# Crystals of space group P6/mmm: density and volume per atom

Below are calculated values of density and volume per atom for 10 crystals of space group P6/mmm. The calculations used BLYP+D3(BJ) in VASP 6.6.1. The mean atomic mass needs no calculation. The formula fixes it.

```
crystal  density (g/cm³)  volume per atom (Å³)  mean atomic mass (u)
TiB2                 4.7                  8.19                 23.16
MgB2                 2.8                  9.03                 15.31
C                    2.2                  9.11                 12.01
HfB2                11.4                  9.69                 66.70
ZrB2                 6.3                  9.98                 37.61
YbRu3B2             10.7                 12.92                 82.98
Ti                   5.2                 15.35                 47.87
Mo                   9.8                 16.31                 95.95
Ge                   6.2                 19.35                 72.63
Cu2Te                7.1                 19.93                 84.90
```

A larger volume per atom usually goes with a higher mean atomic mass here. This is a tendency, not a strict rule. Compare C with TiB2. The volume per atom of C is larger, at 9.11 Å³ versus 8.19 Å³. Its mean atomic mass, at 12.01 u versus 23.16 u, is lower all the same. TiB2 8.19 Å³, ZrB2 9.98 Å³, HfB2 9.69 Å³: one element is replaced by the one below it in the same group. The volume per atom follows no single direction. The volume per atom ranges from 8.19 Å³ for TiB2 to 19.93 Å³ for Cu2Te. Averaged over the 5 crystals that contain boron, the volume per atom is 9.96 Å³. Averaged over all others, it is 16.01 Å³.